**Calculated Poisson's ratio and minimum optical phonon frequency for crystals of space group P4/mmm that contain aluminium**

In the following table, 9 crystals of space group P4/mmm that contain aluminium are compared by their Poisson's ratio and minimum optical phonon frequency. These values come from calculations with PET-MAD-S 1.6 in UPET.

<table>
<tr><th>crystal</th><th>Poisson's ratio</th><th>min. optical phonon at Γ (cm⁻¹)</th></tr>
<tr><td>TiAl</td><td>0.241</td><td>293.9</td></tr>
<tr><td>ZrAl</td><td>0.279</td><td>257.0</td></tr>
<tr><td>HfAl</td><td>0.268</td><td>246.5</td></tr>
<tr><td>MgAl</td><td>0.232</td><td>210.7</td></tr>
<tr><td>TiAl2W</td><td>0.298</td><td>132.0</td></tr>
<tr><td>TiTaNbAl5</td><td>0.313</td><td>119.6</td></tr>
<tr><td>Zr2TiAl</td><td>0.351</td><td>118.8</td></tr>
<tr><td>Al5RuW2</td><td>0.292</td><td>47.8</td></tr>
<tr><td>YAlN2</td><td>0.185</td><td>-325.9</td></tr>
</table>

For this set of crystals, the minimum optical phonon frequency does not follow the Poisson's ratio in any obvious way. The minimum optical phonon frequency ranges from -325.9 cm⁻¹ for YAlN2 up to 293.9 cm⁻¹ for TiAl.

Some of the phonon frequencies in the table are listed as negative numbers. These represent imaginary frequencies, and they show that the structure is not stable in the form given here.